In the table, 12 crystals of four elements appear with their mean nearest-neighbour distance and minimum optical phonon frequency. Each value was calculated with r2SCAN in the unnamed plane-wave code.

| crystal | structure | mean nearest-neighbour distance (Å) | min. optical phonon at Γ (cm⁻¹) |
|---|---|---|---|
| Ca2HfTiO6 | P4/mmm | 2.11 | -189.48 |
| ZrHf2Pb3O9 | Pmm2 | 2.13 | -61.61 |
| CdPbTeSe | P3m1 | 2.78 | 19.91 |
| Zn2Cd2TeS3 | R3m | 2.44 | 22.87 |
| Ga6Sb2AsP3 | P3m1 | 2.42 | 36.27 |
| Zn2HgSeS2 | Cm | 2.39 | 36.70 |
| CdCu2SiS4 | Pmn2_1 | 2.23 | 51.53 |
| AlGa2As2N | P3m1 | 2.20 | 58.96 |
| HfNb2WN4 | P-6m2 | 2.18 | 74.51 |
| SrNiWAs2 | I-4m2 | 2.62 | 82.29 |
| V2MnCoBi2 | R3m | 2.49 | 88.70 |
| Ba2ScRuO6 | Fm-3m | 2.16 | 121.37 |

The mean nearest-neighbour distance was largest for CdPbTeSe and smallest for Ca2HfTiO6, with values of 2.78 Å and 2.11 Å. In this table, the mean nearest-neighbour distance and the minimum optical phonon frequency showed no clear relation to each other.

In the table of phonon frequencies, a negative value stood for an imaginary frequency, which meant that the structure was not stable in this form.